For 10 sheets that contain bromine, the table gives the electron affinity and maximum atomic spin moment as calculated with rev-vdW-DF2 in VASP.

| crystal | form | electron affinity (eV) | max. spin moment of an atom (μB) |
|---|---|---|---|
| NiSnBr6 | single layer | 5.404 | 1.3 |
| CdNi2Br6 | single layer | 5.486 | 1.4 |
| Cu2ReBr6 | single layer | 5.420 | 2.2 |
| CoBr2 | parallel, Br over Br | 5.974 | 2.4 |
| CrGaS2Br2 | single layer | 5.636 | 2.8 |
| CrBrO | single layer | 4.905 | 2.8 |
| CrSBr | 2 layers | 5.542 | 2.9 |
| CrBr3 | 2 layers | 4.914 | 2.9 |
| CrFeBr6 | single layer | 6.366 | 3.7 |
| MnZnBr4 | 2 layers | 4.770 | 4.4 |

Knowing the electron affinity of a crystal here says little about its maximum atomic spin moment. Similar electron affinities, 5.486 eV and 5.542 eV, go with clearly different maximum atomic spin moments in CdNi2Br6 and CrSBr: 1.4 μB and 2.9 μB. The largest maximum atomic spin moment in the table belongs to MnZnBr4, the smallest maximum atomic spin moment to NiSnBr6.